Worked example: maximum gap near the Fermi level and outward shift of the neighbours of carbon vacancies

The table below lists the maximum gap near the Fermi level and outward shift of the neighbours of 12 carbon vacancies, all calculated with PBE in VASP 6.6.1.

| crystal | crystal structure | defect | max. gap near the Fermi level (eV) | mean outward shift of neighbours (Å) |
|---|---|---|---|---|
| VSbC2 | R3m | C vacancy (4-fold site), cell of 27 atoms | 0.253 | -0.4 |
| Na2CO3 | C2/m | C vacancy, cell of 35 atoms | 2.924 | -0.3 |
| K2PdC2 | P-3m1 | C vacancy, cell of 29 atoms | 0.703 | -0.3 |
| ZrSiC2 | P3m1 | C vacancy (next to 1 Si and 3 Zr), cell of 31 atoms | 0.537 | -0.1 |
| Si6GeC5 | P31m | C vacancy (site 1 of 2), cell of 35 atoms | 0.377 | -0.1 |
| Si4SnC5 | R3m | C vacancy (site 4 of 5), cell of 29 atoms | 1.258 | 0.0 |
| HfSiC2 | R3m | C vacancy (next to 3 Hf and 1 Si), cell of 27 atoms | 0.411 | 0.0 |
| MgCO3 | R-3c | C vacancy, cell of 39 atoms | 3.166 | 0.0 |
| Si2SnC3 | P3m1 | C vacancy (site 4 of 6), cell of 35 atoms | 0.363 | 0.0 |
| SiC | P6_3mc | C vacancy (site 1 of 2), −1.5% biaxial strain in the (0001) plane, cell of 31 atoms | 0.723 | 0.0 |
| SiC4 | R3m | C vacancy (site 7 of 8), cell of 39 atoms | 0.285 | 0.1 |
| SiSnC2 | P3m1 | C vacancy (next to 3 Si and 1 Sn), cell of 31 atoms | 1.139 | 0.3 |

The maximum gap near the Fermi level ranges from 0.253 eV for the C vacancy in VSbC2 up to 3.166 eV for the C vacancy in MgCO3. For these crystals, the maximum gap near the Fermi level and the outward shift of the neighbours do not appear to be related in any clear way. Among the crystals in the table, 8 contain silicon. Their mean maximum gap near the Fermi level is 0.637 eV, whereas the mean for the others is 1.761 eV.